## Computed band gaps of selected crystals that contain lithium

We computed the band gaps of 9 crystals that contain lithium with HSE06 in the unnamed plane-wave code. The values are listed below. Before these calculations, the structures were relaxed with a different method, PBEsol. The mean atomic mass is given for reference. It depends only on the formula and was not computed.

| crystal | structure | mean atomic mass (u) | band gap (eV) |
|---|---|---|---|
| LiO | P4_2/mmc | 11.47 | 0.00 |
| LiNbO3 | R-3c | 29.57 | 3.96 |
| LiZn2O3 | C2/c | 30.95 | 0.00 |
| Li4Cu3AgS4 | I-42m | 37.88 | 1.64 |
| Li4CuAg3S4 | I-42m | 45.26 | 1.38 |
| LiTaO3 | P2_1/c | 47.18 | 5.59 |
| LiWO3 | R-3c | 47.76 | 0.00 |
| LiOsO3 | R-3c | 49.03 | 0.00 |
| LiAlCo4Se8 | F-43m | 64.39 | 1.19 |

The mean atomic mass hardly distinguishes LiTaO3 (47.18 u) from LiWO3 (47.76 u), but the band gap does: 5.59 eV against 0.00 eV. For these crystals, the mean atomic mass and the band gap appear to vary independently of each other.

It should be kept in mind that such calculations cannot tell whether every one of these crystals can actually be made. Some are known only on paper.